Calculated values of density, maximum atomic spin moment and mean nearest-neighbour distance, crystals that contain silicon

This table collects calculated density, maximum atomic spin moment and mean nearest-neighbour distance for 6 crystals that contain silicon. The calculations used PBEsol and were carried out in Quantum ESPRESSO. The mean atomic mass is computed from the formula and is not an output of the calculations.

```
crystal             density (g/cm³)  max. spin moment of an atom (μB)  mean nearest-neighbour distance (Å)  mean atomic mass (u)
Cu2SiO4 (I4_1/amd)              4.9                              0.58                               1.7270                    31
MnCo2Si (Heusler)               7.8                              2.84                               2.4078                    50
VSi3 (Pm-3n)                    4.3                              1.04                               2.4288                    34
NbMnSi (P-62m)                  7.3                              0.69                               2.4370                    59
Ru2Si (P6_3/mmc)                9.8                              0.15                               2.4692                    77
MnNiRhSi (F-43m)                8.4                              3.33                               2.5074                    61
```

Of the crystals in the table, MnNiRhSi has the largest mean nearest-neighbour distance, at 2.5074 Å, and Cu2SiO4 has the smallest mean nearest-neighbour distance, at 1.7270 Å. Ranked by mean atomic mass, the crystals largely follow the same ranking in mean nearest-neighbour distance, but the match is not exact. One exception is MnCo2Si compared with VSi3. Its mean atomic mass of 50 u exceeds the 34 u of VSi3, while its mean nearest-neighbour distance of 2.4078 Å is smaller than the 2.4288 Å of VSi3.